Band gap, mean nearest-neighbour distance and density calculated for crystals of space group C222

Calculated values of the band gap, mean nearest-neighbour distance and density are reported for 10 crystals of space group C222. VASP was used throughout, with PBEsol as the method.

| crystal | band gap (eV) | mean nearest-neighbour distance (Å) | density (g/cm³) |
|---|---|---|---|
| Al5InSb2As4 | 0.89 | 2.52 | 4.3 |
| Na4AuPd3Pb4 | 0.00 | 2.88 | 8.9 |
| Zr2HfSiO8 | 3.44 | 1.91 | 5.7 |
| ZrTi3O8 | 2.24 | 1.94 | 4.2 |
| PdPtPb8 | 0.00 | 2.87 | 12.1 |
| Hf2SnO6 | 3.68 | 1.93 | 4.4 |
| Ga8AgAu | 0.00 | 2.61 | 7.9 |
| Nb2MoSi6 | 0.00 | 2.55 | 5.9 |
| Al5InSb6 | 1.04 | 2.68 | 4.5 |
| AuPdPb8 | 0.00 | 2.89 | 11.8 |

Averaged over the 3 crystals that contain oxygen, the band gap is 3.12 eV. For the rest of the table, the average is 0.28 eV. A larger mean nearest-neighbour distance is generally accompanied by a smaller band gap, although the trend is not strict. Contrary to this tendency, Al5InSb6 has a larger mean nearest-neighbour distance than Nb2MoSi6 (2.68 Å against 2.55 Å), while its band gap is larger (1.04 eV against 0.00 eV).